Crystals of space group R-3m that contain sulfur: density, band gap and volume per atom

The density, band gap and volume per atom below were calculated for 12 crystals of space group R-3m that contain sulfur with r2SCAN+rVV10, using the unnamed plane-wave code. Unlike the other columns, mean atomic mass is taken from the formula rather than calculated.

| crystal | mean atomic mass (u) | density (g/cm³) | band gap (eV) | volume per atom (Å³) |
|---|---|---|---|---|
| GaS | 50.89 | 3.910 | 1.9 | 21.615 |
| CrAl3Cd2S8 | 43.87 | 3.777 | 1.8 | 19.289 |
| SnS2 | 60.94 | 3.932 | 1.8 | 25.739 |
| HfS2 | 80.87 | 5.468 | 1.4 | 24.561 |
| ZrS2 | 51.78 | 3.433 | 1.2 | 25.048 |
| Sb2TeS2 | 87.05 | 5.360 | 0.9 | 26.966 |
| PbAs2Te2S2 | 96.62 | 6.216 | 0.6 | 25.811 |
| Bi2Te2S | 141.04 | 7.357 | 0.6 | 31.833 |
| Pb2SeS | 131.36 | 7.918 | 0.6 | 27.550 |
| Cd2SeS | 83.96 | 6.551 | 0.2 | 21.283 |
| TiS2 | 37.33 | 2.930 | 0.2 | 21.158 |
| Sn2SeS | 87.11 | 5.683 | 0.0 | 25.456 |

The largest volume per atom belongs to Bi2Te2S (31.833 Å³), the smallest to CrAl3Cd2S8 (19.289 Å³). The volume per atom is mostly larger where the mean atomic mass is higher.

Against this tendency, the mean atomic mass of Cd2SeS exceeds that of ZrS2 (83.96 u against 51.78 u), while its volume per atom is smaller: 21.283 Å³ against 25.048 Å³. The 3 entries that contain tellurium average 28.203 Å³ in volume per atom, against 23.522 Å³ for all other entries.